Calculated band gaps of crystals of space group P3m1 that contain germanium

Listed below are the band gaps of 9 crystals of space group P3m1 that contain germanium, as calculated with LAK in VASP 6.6.1. The crystal structures had previously been relaxed with PBE. The mean atomic mass listed in the table is obtained from the formula alone, not from the calculations.

| crystal | mean atomic mass (u) | band gap (eV) |
|---|---|---|
| Si5GeC6 | 23.76 | 2.552 |
| Si3Ge | 39.22 | 0.995 |
| SiGe | 50.36 | 0.980 |
| Ge5C3 | 49.90 | 0.000 |
| Si3Ge5 | 55.93 | 0.853 |
| Ge13Pb3 | 97.86 | 0.000 |
| Si3Ge2C5 | 28.96 | 2.596 |
| GeSnPb2 | 151.44 | 0.000 |
| SiGe2Sn | 73.01 | 0.000 |

Across the table, a higher mean atomic mass mostly coincides with a smaller band gap. The tendency does not hold for Si3Ge5 and Ge5C3. With a mean atomic mass of 55.93 u, Si3Ge5 exceeds Ge5C3 (49.90 u), but its band gap, 0.853 eV, is larger than that of Ge5C3, 0.000 eV. The 6 crystals that contain silicon have a mean band gap of 1.329 eV, compared with 0.000 eV for the remaining crystals.